# Computed values of defect formation energy and maximum gap near the Fermi level: point defects in crystals that contain nitrogen

This table contains calculated defect formation energy and maximum gap near the Fermi level for 10 point defects in crystals that contain nitrogen. Method: PBEsol. Program: VASP.

<table>
<tr><th>crystal</th><th>crystal structure</th><th>defect</th><th>defect formation energy (eV)</th><th>max. gap near the Fermi level (eV)</th></tr>
<tr><td>Si3Ge3N8</td><td>R3</td><td>Ge interstitial, cell of 29 atoms</td><td>8.107</td><td>1.290</td></tr>
<tr><td>Ca2BrN</td><td>R-3m</td><td>Ca vacancy, cell of 27 atoms</td><td>5.221</td><td>2.296</td></tr>
<tr><td>Al2GaInN4</td><td>Pm</td><td>N vacancy (site 3 of 4), cell of 31 atoms</td><td>4.013</td><td>2.238</td></tr>
<tr><td>ScGaIn2N4</td><td>P3m1</td><td>Ga-on-Sc antisite, cell of 32 atoms</td><td>2.528</td><td>0.536</td></tr>
<tr><td>AlGa5PN5</td><td>R3</td><td>P-on-N antisite (site 3 of 3), cell of 24 atoms</td><td>2.359</td><td>0.726</td></tr>
<tr><td>Li3N</td><td>P6/mmm</td><td>Li vacancy (2-fold site), cell of 31 atoms</td><td>2.309</td><td>1.020</td></tr>
<tr><td>Si2GeN4</td><td>P2_1/m</td><td>O interstitial, cell of 29 atoms</td><td>1.219</td><td>3.441</td></tr>
<tr><td>Hf3Si3N8</td><td>R3</td><td>H interstitial, cell of 29 atoms</td><td>1.182</td><td>2.679</td></tr>
<tr><td>YAl2InN4</td><td>P-42m</td><td>Al-on-Y antisite, cell of 32 atoms</td><td>-0.234</td><td>1.308</td></tr>
<tr><td>Al2In2PN3</td><td>Pm</td><td>In vacancy (next to 2 N and 2 P), −2.4% biaxial strain in the (001) plane, cell of 31 atoms</td><td>-1.231</td><td>0.439</td></tr>
</table>

No clear relation between defect formation energy and maximum gap near the Fermi level is seen in this table. The highest defect formation energy in the table belongs to the Ge interstitial in Si3Ge3N8 (8.107 eV), the lowest defect formation energy to the In vacancy in Al2In2PN3 (-1.231 eV).

The defects considered carry no charge. Atoms added or removed are exchanged with the pure elements.